Comparing films that contain magnesium by minimum direct gap, ionisation energy and electron affinity

The following table holds results for 8 films that contain magnesium, namely their minimum direct gap, ionisation energy and electron affinity. These were computed with PBEsol+D3(BJ) in SIESTA. The calculations start from structures that were relaxed earlier with PBE.

| crystal | crystal structure | film | minimum direct gap (eV) | ionisation energy (eV) | electron affinity (eV) |
|---|---|---|---|---|---|
| MgZn2CdO4(11-20) | P3m1 | 5.0 Å | 1.64 | 5.718 | 4.1 |
| MgSnAs2(110) | I-42d | 6.5 Å | 0.57 | 5.083 | 4.6 |
| MgZn3Se2S2(11-20) | P3m1 | 10.0 Å | 2.35 | 5.947 | 3.6 |
| Mg2ZnO3(010) | Immm | 8.5 Å | 2.55 | 4.934 | 2.4 |
| MgZn3O4(11-20) | P3m1 | 4.9 Å | 2.01 | 5.759 | 3.8 |
| MgPbO2(100) | P4/nmm | 6.4 Å | 2.16 | 5.409 | 3.3 |
| MgBe3O4(010) | Cm | 5.7 Å | 4.42 | 6.153 | 1.7 |
| Mg2SeS(11-20) | R3m | 8.3 Å | 2.96 | 6.200 | 3.3 |

Looking at the minimum direct gap column, MgBe3O4(010) comes out on top with 4.42 eV and MgSnAs2(110) at the bottom with 0.57 eV. As a general tendency, the electron affinity and the minimum direct gap move in opposite directions: crystals whose electron affinity is larger usually have a smaller minimum direct gap. MgPbO2(100) and MgZn3Se2S2(11-20) are one counterexample. The electron affinity of MgZn3Se2S2(11-20) (3.6 eV) is larger than that of MgPbO2(100) (3.3 eV), but the minimum direct gap of MgZn3Se2S2(11-20) (2.35 eV) is larger than that of MgPbO2(100) (2.16 eV).